Elastic constant C12 and elastic constant C44 of crystals that contain nickel

We calculated the elastic constant C12 and elastic constant C44 of 19 crystals that contain nickel with PET-OMAD-S, using UPET 0.3.1, and collect the values below.

```
crystal                C12 (GPa)  C44 (GPa)
ZnNiCu2 (P4/mmm)             141       92.5
NiCu2Hg (P4/mmm)             135       65.9
ScNiSb (half-Heusler)         64       60.5
LiNi2P2 (I4/mmm)              62       42.9
InNiSb (half-Heusler)         61       21.6
TiAlNi2 (Heusler)            141       98.2
NiAu2O4 (I4_1/a)             108       35.5
TiNiSn (half-Heusler)         73       62.9
TiNi (CsCl type)             153       53.2
YNi2 (cubic Laves)            94       61.6
ZrNi2Sn (Heusler)            129       67.2
Ni3N4 (Fd-3m)                282       63.9
ScGaNi2 (Heusler)            122       64.8
Ni3O4 (Fd-3m)                212       36.7
NiS (NiAs type)              128       10.1
HfGaNi2 (Heusler)            144       44.5
ScNi2Si2 (I4/mmm)             86       75.3
LaNi2Si2 (I4/mmm)             75       82.0
InNi (P6/mmm)                101       39.9
```

We find no clear link between the elastic constant C12 and the elastic constant C44 for this set of crystals. No crystal in the table exceeds the elastic constant C44 of TiAlNi2, and none falls below that of NiS.